Below are 10 crystals that contain strontium with their bulk modulus, elastic constant C13 and elastic constant C11. All values are calculated: PBE, run in VASP.

| crystal | bulk modulus (GPa) | C13 (GPa) | C11 (GPa) |
|---|---|---|---|
| Sr2GaSbO6 (P4/mmm) | 142 | 80 | 291.10 |
| SrTiN2 (P4/nmm) | 121 | 67 | 180.50 |
| SrMg2N2 (P-3m1) | 93 | 49 | 185.55 |
| Sr3LiTaO6 (R-3c) | 93 | 44 | 165.54 |
| SrSi2 (CdI2 type) | 55 | 30 | 122.31 |
| SrLiN (P4_2/mmc) | 55 | 29 | 110.53 |
| Sr4P2O (I4/mmm) | 50 | 25 | 111.05 |
| Sr4As2O (I4/mmm) | 47 | 23 | 102.23 |
| SrInN (P4_2/mmc) | 51 | 21 | 112.05 |
| Sr2AsH (P4/mmm) | 36 | 7 | 77.97 |

Of all entries, Sr2GaSbO6 has the highest elastic constant C11 (291.10 GPa) and Sr2AsH the lowest (77.97 GPa). Crystals with a higher bulk modulus mostly have a higher elastic constant C11 too. SrLiN and SrInN go against this. SrLiN has the higher bulk modulus (55 GPa against 51 GPa), yet its elastic constant C11 is lower: 110.53 GPa against 112.05 GPa.